The table gives surface energy and density of states near the Fermi level for 17 films with (010) faces, calculated with PBE in GPAW 26.7.0.

\begin{tabular}{lrrrr}
\hline
crystal & crystal structure & film & surface energy (J/m²) & DOS within 0.2 eV of the Fermi level (states/eV per atom) \\
\hline
TiTa(010) & Cmmm & 18.6 Å & 2.054 & 1.8 \\
NbW(010) & Cmmm & 4.6 Å & 2.662 & 1.3 \\
ZrHfSi2(010) & Pmc2\_1 & 5.3 Å & 2.257 & 1.1 \\
NbVP2(010) & Imm2 & 4.9 Å & 2.645 & 1.0 \\
HfCo2WSi2(010) & Pmc2\_1 & 7.1 Å & 2.691 & 0.9 \\
Nb2WMo(010) & Cmm2 & 9.2 Å & 2.587 & 0.9 \\
FeCoB(010) & Ima2 & 10.1 Å & 3.094 & 0.8 \\
W3Si4Ge2(010) & Fmm2 & 6.9 Å & 1.850 & 0.7 \\
TiSi(010) & Cmmm & 16.7 Å & 1.145 & 0.7 \\
Zr3Ru2WSi3(010) & Amm2 & 11.9 Å & 2.469 & 0.7 \\
HfSi(010) & Pnma & 3.8 Å & 1.905 & 0.6 \\
TaNb3O8(010) & Cmmm & 3.5 Å & 1.178 & 0.6 \\
NiSb2(010) & Pnnm & 9.6 Å & 0.730 & 0.6 \\
NiPtGe2(010) & P2\_1/m & 7.3 Å & 1.251 & 0.5 \\
Ca2ZnSn(010) & Amm2 & 6.5 Å & 0.675 & 0.5 \\
TaNbN2(010) & Pmc2\_1 & 11.5 Å & 0.981 & 0.4 \\
ZrGa2(010) & Cmmm & 6.5 Å & 1.170 & 0.4 \\
\hline
\end{tabular}

At the top of the range in surface energy stands FeCoB(010), with 3.094 J/m². At the bottom stands Ca2ZnSn(010), with 0.675 J/m². The density of states near the Fermi level and the surface energy broadly rise together in this table.

Not every pair follows the tendency. TiTa(010) has a higher density of states near the Fermi level than FeCoB(010) (1.8 states/eV per atom and 0.8 states/eV per atom), but its surface energy is lower (2.054 J/m² and 3.094 J/m²). Taking the 5 crystals that contain tungsten, the surface energy averages 2.452 J/m², against 1.590 J/m² for the remainder.